Below are 11 crystals that contain nitrogen with their Poisson's ratio and longitudinal speed of sound. The values come from calculations with GFN1-xTB, run in tblite. The mean atomic mass is not a calculated result. It follows from the formula.

```
crystal,structure,Poisson's ratio,longitudinal speed of sound (km/s),mean atomic mass (u)
B4PN3,Amm2,0.18,13.6,15
B5P4N,Cm,0.19,11.1,19
B4As3N,P-43m,0.18,8.6,35
HfTi5N6,P2/m,0.29,7.0,42
HfTi3CN3,P4mm,0.27,6.9,47
HfTi5C2N2,C2,0.34,6.5,47
Hf2Ti5N7,Immm,0.29,6.4,50
YGa4InN6,Cm,0.35,4.6,47
AlGa6As5N2,Cm,0.28,4.6,61
AlGa7As6N2,R3,0.27,4.4,62
In6As3P2N,P31m,0.36,3.9,82
```

The longitudinal speed of sound and the mean atomic mass tend to run opposite. A higher longitudinal speed of sound usually comes with a lower mean atomic mass. This does not hold for Hf2Ti5N7 and YGa4InN6. Hf2Ti5N7 has the higher longitudinal speed of sound of the two, 6.4 km/s against 4.6 km/s. Its mean atomic mass of 50 u is higher than the 47 u of YGa4InN6.